**Ruthenium-doped crystals that contain nickel compared by change in volume per atom and substitution energy**

The change in volume per atom and substitution energy of 8 ruthenium-doped crystals that contain nickel were calculated with VASP 6.6.1 at the PBEsol level and are collected in the table.

| crystal | crystal structure | defect | change in volume (%) | substitution energy (eV) |
|---|---|---|---|---|
| CoNiSi4 | Pmmn | Ru-doped, cell of 24 atoms | 2.502 | 0.8 |
| CoNi3Si8 | Cmmm | Ru-doped, cell of 24 atoms | 2.152 | 0.3 |
| FeNiAs4 | R-3m | Ru-doped, cell of 24 atoms | 1.566 | -0.1 |
| CoNiPdSi6 | P3m1 | Ru-doped, cell of 36 atoms | 1.212 | -0.1 |
| Al2CoNi | P4/mmm | Ru-doped, cell of 32 atoms | 1.137 | -0.2 |
| FeNi3 | Cu3Au type | Ru-doped, cell of 32 atoms | 1.050 | 1.0 |
| AlNi | CsCl type | Ru-doped, cell of 32 atoms | 0.980 | 0.0 |
| NiPtIr2Si4 | Pm | Ru-doped, cell of 32 atoms | -0.259 | 0.4 |

In this table there is no clear relation between substitution energy and change in volume per atom. Of the crystals listed, 4 contain cobalt. Their mean change in volume per atom is 1.751 %, compared with 0.834 % for the rest. Ru-doped CoNiSi4 has the largest change in volume per atom in the table (2.502 %), and Ru-doped NiPtIr2Si4 the smallest change in volume per atom (-0.259 %).

Each defect is neutral, and its energy assumes atoms are exchanged with the pure elements.